Calculated minimum direct gap, mean nearest-neighbour distance and ionisation energy across films with (010) faces

The table below lists minimum direct gap, mean nearest-neighbour distance and ionisation energy for 11 films with (010) faces, all calculated with r2SCAN in the unnamed plane-wave code.

```
crystal,crystal structure,film,minimum direct gap (eV),mean nearest-neighbour distance (Å),ionisation energy (eV)
Si2CN4(010),P2_1/m,4.1 Å,1.3,1.51,5.72
BaSrZn2S2O2(010),Amm2,9.6 Å,2.4,2.20,4.82
ZnCd2Hg2S5(010),Cm,8.1 Å,1.7,2.41,6.08
BaSe2(010),C2/c,7.2 Å,1.0,2.68,3.89
AlBN2(010),Pmc2_1,5.0 Å,3.3,1.58,6.31
Mg2Zn4Te3S3(010),Cm,12.4 Å,2.3,2.40,5.72
ScAlIn2N4(010),Cm,5.1 Å,1.2,1.95,4.94
YCN(010),C2/m,5.6 Å,0.4,1.66,2.57
InAgS2(010),Pna2_1,8.2 Å,1.6,2.44,6.10
Ba3P4(010),Fdd2,4.6 Å,1.3,2.63,2.75
MgZnO2(010),C2/m,6.0 Å,1.5,1.99,5.06
```

Of all entries, AlBN2(010) has the highest ionisation energy, at 6.31 eV, and YCN(010) the lowest, at 2.57 eV. As a rule, crystals with a higher ionisation energy here also have a larger minimum direct gap, though not every pair follows it. The tendency does not hold for Si2CN4(010) and BaSrZn2S2O2(010). The ionisation energy is 5.72 eV for Si2CN4(010) and 4.82 eV for BaSrZn2S2O2(010), while the minimum direct gap is 1.3 eV and 2.4 eV respectively, so the minimum direct gap of Si2CN4(010) is smaller. Likewise, when we compare InAgS2(010) with Mg2Zn4Te3S3(010), we see a higher ionisation energy for InAgS2(010) (6.10 eV vs. 5.72 eV) together with a smaller minimum direct gap (1.6 eV vs. 2.3 eV). If we split the table, the 3 crystals that contain barium average 3.82 eV in ionisation energy, the remaining ones 5.31 eV.